Calculated Debye temperature, volume per atom and estimated Vickers hardness: crystals of two elements

Here 17 crystals of two elements are listed with Debye temperature, volume per atom and estimated Vickers hardness. These values were calculated in UPET with PET-MAD-S 1.6.

```
crystal             elastic Debye temperature (K)  volume per atom (Å³)  estimated Vickers hardness (GPa)
GeSn (zinc blende)                         210.01                 29.08                              3.10
GeSn (wurtzite)                            240.99                 29.05                              4.15
InAs (wurtzite)                            239.58                 28.41                              4.05
Si5Sn7 (C2)                                271.34                 28.37                              4.46
Ge3Sn2 (Cm)                                248.48                 27.75                              4.25
Ge9Sn (Imm2)                               289.75                 24.16                              5.15
Si7Sn (P-43m)                              467.88                 21.80                              7.09
Si7Sn (I-42m)                              473.72                 21.75                              7.28
Si11Ge (P3m1)                              556.03                 20.40                              8.28
Sn5C3 (P-43m)                              306.07                 20.18                              6.14
Ge3C (Cm)                                  435.86                 16.92                              9.79
SnC (zinc blende)                          464.21                 16.10                             12.84
Si3C (P-4m2)                               722.64                 14.49                             11.85
Ge5C3 (P-43m)                              548.56                 14.35                             14.33
Ge3N4 (I-43d)                              646.13                 11.24                             16.65
AlN (zinc blende)                          960.48                 10.44                             20.00
BN (zinc blende)                          1853.04                  5.86                             55.75
```

Of the crystals in the table, BN has the highest Debye temperature, at 1853.04 K. The lowest Debye temperature belongs to GeSn (zinc blende), at 210.01 K. The table shows a tendency. As the estimated Vickers hardness grows, the Debye temperature mostly grows as well. One exception is SnC. Its estimated Vickers hardness of 12.84 GPa exceeds the 8.28 GPa of Si11Ge. Its Debye temperature, 464.21 K, is nevertheless lower than the 556.03 K of Si11Ge. Split the table by whether the crystals contain nitrogen. The 3 that do have a mean Debye temperature of 1153.22 K. The others have a mean of 391.08 K.